Crystals of three elements and their density, Fermi velocity and density of states near the Fermi level

The table below lists 11 crystals of three elements with their density, Fermi velocity and density of states near the Fermi level. All values were calculated with optB88-vdW in SIESTA 5.4.2.

```
crystal            density (g/cm³)  mean Fermi velocity (×10⁵ m/s)  DOS within 0.2 eV of the Fermi level (states/eV per atom)
Li2GaPt (F-43m)               8.19                            8.45                                                      0.347
Li2GaRh (F-43m)               5.69                            7.55                                                      0.340
TaWMo2 (P2/m)                14.06                            7.37                                                      0.425
Ni2CuSn (Heusler)             9.16                            6.06                                                      0.567
TaIr2Mo (P4/mmm)             17.64                            5.72                                                      0.712
PtTeSe (P3m1)                 9.26                            4.82                                                      0.346
NbSbCl (R3m)                  5.87                            4.04                                                      0.567
RuMoN2 (R-3m)                 9.23                            4.03                                                      0.797
LiTiS2 (R-3m)                 3.07                            3.02                                                      0.579
TaCrN2 (Imm2)                11.18                            2.61                                                      0.581
MnCo2Ni (P4/mmm)              8.91                            2.17                                                      1.613
```

Crystals with a higher density of states near the Fermi level tend to have a lower Fermi velocity, though not in every case. The tendency does not hold for TaWMo2 and PtTeSe. The density of states near the Fermi level of TaWMo2 is 0.425 states/eV per atom and that of PtTeSe is 0.346 states/eV per atom, but the Fermi velocity of TaWMo2 (7.37 ×10⁵ m/s) is higher than that of PtTeSe (4.82 ×10⁵ m/s).

Likewise, TaIr2Mo and NbSbCl do not follow the pattern. Although the density of states near the Fermi level of TaIr2Mo (0.712 states/eV per atom) is higher than that of NbSbCl (0.567 states/eV per atom), the Fermi velocity of TaIr2Mo (5.72 ×10⁵ m/s) is higher than that of NbSbCl (4.04 ×10⁵ m/s). Li2GaRh and PtTeSe have nearly the same density of states near the Fermi level (0.340 states/eV per atom and 0.346 states/eV per atom), but their Fermi velocity differs clearly: 7.55 ×10⁵ m/s against 4.82 ×10⁵ m/s. MnCo2Ni comes out on top in density of states near the Fermi level, at 1.613 states/eV per atom, while Li2GaRh sits at the bottom with 0.340 states/eV per atom.